This file holds formation energy and minimum direct gap for 12 crystals that contain bismuth. The values come from PBEsol calculations run in the unnamed code. The mean atomic mass is not a calculated result. It follows from the formula.

| crystal | structure | formation energy (eV/atom) | mean atomic mass (u) | minimum direct gap (eV) |
|---|---|---|---|---|
| LaAl2BiO6 | R32 | −2.775 | 49.78 | 2.81 |
| ScAl2BiO6 | P2_1/c | −2.534 | 40.39 | 1.81 |
| TaBiO4 | Cmmm | −2.122 | 75.65 | 1.74 |
| BiPO4 | Cmcm | −2.007 | 50.66 | 4.07 |
| Li2BiAsO6 | R3 | −1.437 | 39.38 | 1.84 |
| GaBiTeO6 | P312 | −1.419 | 55.81 | 2.37 |
| Bi4PIO4 | C2/m | −0.892 | 105.78 | 0.26 |
| Li3BiSe3 | R3c | −0.881 | 66.67 | 2.35 |
| Bi2SCl2O | P-4m2 | −0.807 | 89.49 | 1.49 |
| Li3BiTe3 | R3c | −0.649 | 87.51 | 1.76 |
| VBiSe4 | P2_1/m | −0.321 | 95.97 | 0.82 |
| GaCu2BiSe4 | I-4 | −0.270 | 90.21 | 0.97 |

The formation energy is highest for GaCu2BiSe4 and lowest for LaAl2BiO6. The values are −0.270 eV/atom and −2.775 eV/atom. The table shows a trend. Where the formation energy is higher, the mean atomic mass is mostly higher. Compare Li3BiTe3 and Bi4PIO4. Li3BiTe3 has the higher formation energy, −0.649 eV/atom against −0.892 eV/atom. But its mean atomic mass is lower, 87.51 u against 105.78 u. The 8 crystals that contain oxygen have a mean formation energy of −1.749 eV/atom. The others have a mean of −0.530 eV/atom. Bi4PIO4 and Li3BiSe3 have nearly the same formation energy (−0.892 eV/atom and −0.881 eV/atom). Their mean atomic mass differs clearly: 105.78 u against 66.67 u.